This data set contains 16 point defects in crystals that contain tin. For each, VASP with PBE provides the calculated gap between filled and empty levels and outward shift of the neighbours.

\begin{tabular}{lrrrr}
\hline
crystal & crystal structure & defect & gap between filled and empty levels (eV) & mean outward shift of neighbours (Å) \\
\hline
Si2Sn & P3m1 & Sn-on-Si antisite (next to 1 Si and 3 Sn), cell of 24 atoms & 0.00 & 0.158 \\
Si4Ge7Sn3 & I-4m2 & Ge vacancy (site 1 of 4), cell of 27 atoms & 0.00 & -0.141 \\
Sn4Te2SeS & P2/m & S-on-Te antisite (site 1 of 2), −1.5\% biaxial strain in the (001) plane, cell of 32 atoms & 0.00 & -0.157 \\
Si5Sn & P31m & Si vacancy (site 5 of 5), cell of 35 atoms & 0.00 & -0.026 \\
SiGeSn & P3m1 & Si-on-Sn antisite (next to 1 Ge and 3 Si), cell of 36 atoms & 0.00 & -0.183 \\
Si5Ge6Sn & Pm & Si vacancy (site 2 of 5), cell of 23 atoms & 0.00 & -0.169 \\
SnBiSbTe4 & – & Te vacancy (next to 3 Bi and 3 Sn), sheet, cell of 27 atoms & 0.15 & -0.121 \\
Si7Sn & P-43m & Si-on-Sn antisite, cell of 32 atoms & 0.37 & -0.171 \\
GeSnO4 & I4\_1md & O vacancy (next to 2 Ge and 1 Sn), cell of 35 atoms & 0.62 & -0.003 \\
SnS2 & – & Sn-on-S antisite, sheet, cell of 36 atoms & 0.64 & 0.143 \\
Mg4Si3SnN8 & C2 & Sn-on-Mg antisite (site 1 of 3), cell of 32 atoms & 0.95 & 0.215 \\
SiSnC2 & P-4m2 & C-on-Si antisite, cell of 32 atoms & 1.07 & -0.239 \\
Mg4SiSnO8 & F-43m & O vacancy (next to 1 Si), cell of 27 atoms & 1.16 & 0.009 \\
ZrGeSn2O8 & I-4 & O vacancy (next to 2 Sn and 1 Zr), cell of 23 atoms & 1.42 & -0.032 \\
MgZnSn2O6 & R3 & Mg-on-Zn antisite, cell of 40 atoms & 1.98 & -0.016 \\
Hf2SiSnO8 & Cmm2 & Si-on-Hf antisite (site 1 of 2), cell of 24 atoms & 2.02 & -0.188 \\
\hline
\end{tabular}

At 0.215 Å, the outward shift of the neighbours of the Sn-on-Mg antisite in Mg4Si3SnN8 is the largest in the table. The C-on-Si antisite in SiSnC2 sits at the other end with -0.239 Å. The outward shift of the neighbours and the gap between filled and empty levels show no clear relation in this table. For the 3 crystals that contain magnesium, the outward shift of the neighbours averages 0.069 Å, compared with -0.087 Å for the rest.